Calculated band gap and mean nearest-neighbour distance are given for 12 crystals that contain yttrium, using LDA as implemented in VASP. No calculation enters the mean atomic mass, which is fixed by the formula.

```
crystal       structure  band gap (eV)  mean nearest-neighbour distance (Å)  mean atomic mass (u)
Y2Ge2O5           P-3m1            0.4                                 2.26                 44.79
Y4SeS3            Pm-3m            0.0                                 2.74                 66.35
YInPt             P-62m            0.0                                 2.83                132.94
YScGaN3            Cmmm            0.3                                 2.15                 40.93
YScO3               R3c            4.5                                 2.08                 36.37
YSc2AlN4         P4/mmm            0.0                                 2.08                 32.73
Y2GaInO6             R3            2.9                                 2.06                 45.83
LaY2ScSi4O14         C2            4.7                                 1.73                 31.73
YScGa10Co2         Pmmm            0.0                                 2.51                 67.78
LiY3Te2S3         P-62m            1.4                                 2.51                 69.45
YScInN3            P3m1            1.1                                 2.29                 48.45
RbYCuN2           P-4m2            0.0                                 2.34                 53.19
```

Where the mean nearest-neighbour distance is larger, the band gap is usually smaller. An exception is LiY3Te2S3, whose mean nearest-neighbour distance of 2.51 Å exceeds that of YSc2AlN4 (2.08 Å), yet whose band gap (1.4 eV) is larger than that of YSc2AlN4 (0.0 eV). Among the 4 crystals that contain oxygen, the mean band gap is 3.1 eV. For all others it is 0.3 eV. Nearly the same mean nearest-neighbour distance (2.08 Å, 2.06 Å) does not imply similar band gap, as YSc2AlN4 (0.0 eV) and Y2GaInO6 (2.9 eV) show.

Whether each of these crystals can be synthesised is not settled by such calculations. Some of them exist only on paper.